# Calculated density and band gap of crystals of space group I4/mcm

The table below lists the density and band gap of 11 crystals of space group I4/mcm, as calculated with PBE in Quantum ESPRESSO 7.5.

```
crystal    density (g/cm³)  band gap (eV)
ZnPbSe2              7.423          0.000
W2B                 16.870          0.000
MgZrO3               4.275          2.040
Ba4NaSb3O            4.940          0.628
PbTiO3               8.064          1.612
Zr2Al                5.513          0.000
W2Ge                15.636          0.000
KGaF4                3.203          4.788
MgHfO3               6.710          2.082
Zr2Ga                6.824          0.000
MgTiO3               3.748          2.178
```

The density is highest for W2B, at 16.870 g/cm³, and lowest for KGaF4, at 3.203 g/cm³. The density and the band gap move in opposite directions in most cases, though not in every pair of crystals.

PbTiO3 departs from this tendency. Its density is higher than that of Zr2Al (8.064 g/cm³ against 5.513 g/cm³), yet its band gap is larger (1.612 eV against 0.000 eV). With a density of 6.710 g/cm³, MgHfO3 closely matches Zr2Ga (6.824 g/cm³), but the band gap of MgHfO3, 2.082 eV, is clearly distinct from the 0.000 eV of Zr2Ga.